Calculations with AM05 in SIESTA provide the minimum direct gap, electron affinity and ionisation energy of the 8 films that contain aluminium compiled below. Structural relaxation preceded the calculations and was carried out with PBEsol.

| crystal | crystal structure | film | minimum direct gap (eV) | electron affinity (eV) | ionisation energy (eV) |
|---|---|---|---|---|---|
| AlInP2(11-20) | R3m | 8.0 Å | 1.7 | 3.922 | 5.3 |
| LiAlH4(110) | P-43m | 14.2 Å | 3.9 | 3.199 | 6.6 |
| AlGaB2N4(11-20) | P3m1 | 5.7 Å | 2.2 | 2.868 | 5.0 |
| AlWN2(11-20) | P3m1 | 5.9 Å | 0.4 | 3.379 | 3.7 |
| Al3GaO6(0001) | – | 9 Å, Ga at the surface | 4.1 | 2.260 | 6.3 |
| Al3InO6(0001) | – | 9 Å, In at the surface | 2.3 | 2.210 | 4.5 |
| AlGaIn3P5(010) | Cm | 8.1 Å | 1.3 | 3.942 | 5.2 |
| AlSb(10-10) | wurtzite | 7.5 Å | 1.2 | 3.618 | 4.7 |

Crystals with a larger electron affinity tend to have a smaller minimum direct gap. AlInP2(11-20) and AlWN2(11-20) depart from this tendency. AlInP2(11-20) has the larger electron affinity (3.922 eV against 3.379 eV), yet its minimum direct gap (1.7 eV) is larger than that of AlWN2(11-20) (0.4 eV). With 3.942 eV, AlGaIn3P5(010) shows the largest electron affinity of the crystals listed, whereas Al3InO6(0001) shows the smallest electron affinity, 2.210 eV.